Crystals that contain selenium compared by minimum direct gap, density and volume per atom

For 11 crystals that contain selenium we computed the minimum direct gap, density and volume per atom at the revPBE level in GPAW 26.7.0. The results are given in the following table. The mean atomic mass column is derived from the formula alone and is not part of the computed results.

\begin{tabular}{lrrrrr}
\hline
crystal & structure & minimum direct gap (eV) & density (g/cm³) & mean atomic mass (u) & volume per atom (Å³) \\
\hline
Pb2TeSe & P3m1 & 1.332 & 6.068 & 155 & 42.48 \\
Cd2TeSe & P3m1 & 0.266 & 5.313 & 108 & 33.71 \\
PbSe & rock salt & 0.517 & 7.734 & 143 & 30.72 \\
KNbSe3 & R3m & 0.697 & 4.200 & 74 & 29.17 \\
MgPbTeSe & R3m & 0.990 & 6.319 & 110 & 28.78 \\
Zn2TeSe & P3m1 & 0.518 & 5.148 & 84 & 27.20 \\
HfSe2 & P4\_2/nmc & 0.318 & 7.651 & 112 & 24.34 \\
MgSnSeS & R3m & 0.758 & 4.459 & 64 & 23.65 \\
MgZn2SeS2 & P3m1 & 1.632 & 3.611 & 50 & 22.85 \\
MgSe & rock salt & 2.410 & 4.023 & 52 & 21.32 \\
MgGeSeS & R3m & 1.228 & 4.059 & 52 & 21.27 \\
\hline
\end{tabular}

As a rule of thumb for this table, the larger the volume per atom, the higher the mean atomic mass, although the trend is not strict. One exception is KNbSe3 compared with HfSe2: KNbSe3 has the larger volume per atom of the two (29.17 Å³ against 24.34 Å³), yet its mean atomic mass is lower (74 u against 112 u).